### Ionisation energy, band gap and electron affinity across films that contain sodium

The table lists the ionisation energy, band gap and electron affinity of 14 films that contain sodium, calculated with PBE in SIESTA 5.4.2.

```
crystal            crystal structure                     film  ionisation energy (eV)  band gap (eV)  electron affinity (eV)
NaAlGe(100)                   P4/nmm                    4.2 Å                    2.87          0.206                   2.664
NaFeF3(110)                     Cmcm                    6.0 Å                    3.61          0.222                   3.384
Na2Li8O5(111)                      –  13 Å, Na at the surface                    0.97          0.605                   0.360
Na3Li3Bi2(11-20)               P-6m2                    5.2 Å                    2.68          0.623                   2.053
Na4IrO4(001)                    I4/m                    4.8 Å                    3.30          0.763                   2.536
Na3Ag2F5(010)                   Immm                    7.3 Å                    4.85          1.574                   3.274
Na2O(111)               antifluorite                    9.6 Å                    2.74          1.716                   1.027
NaYO2(11-20)                    R-3m                    5.1 Å                    3.53          2.063                   1.472
Na2Se(110)              antifluorite                    9.7 Å                    4.35          2.108                   2.243
Na2S(110)               antifluorite                    9.3 Å                    4.19          2.322                   1.867
Na2Nb2SeO5(10-11)                  –   9 Å, Se at the surface                    6.05          2.415                   3.631
Na3Ag2Cl5(11-20)                R-3m                    6.1 Å                    5.15          2.604                   2.542
Na2Nb2SO5(10-11)                   –    9 Å, S at the surface                    6.08          2.745                   3.338
NaLiSi4N6(110)                     –   9 Å, Na at the surface                    4.08          3.311                   0.772
```

At 6.08 eV, the ionisation energy of Na2Nb2SO5(10-11) is the highest in the set. Na2Li8O5(111) has the lowest, 0.97 eV. The band gap and the ionisation energy mostly increase together across the table.

Na2O(111) and NaFeF3(110) go the other way. Na2O(111) has the larger band gap, 1.716 eV against 0.222 eV, and still its ionisation energy is lower, 2.74 eV against 3.61 eV. For the 3 crystals that contain lithium, the ionisation energy averages 2.58 eV. The rest average 4.25 eV.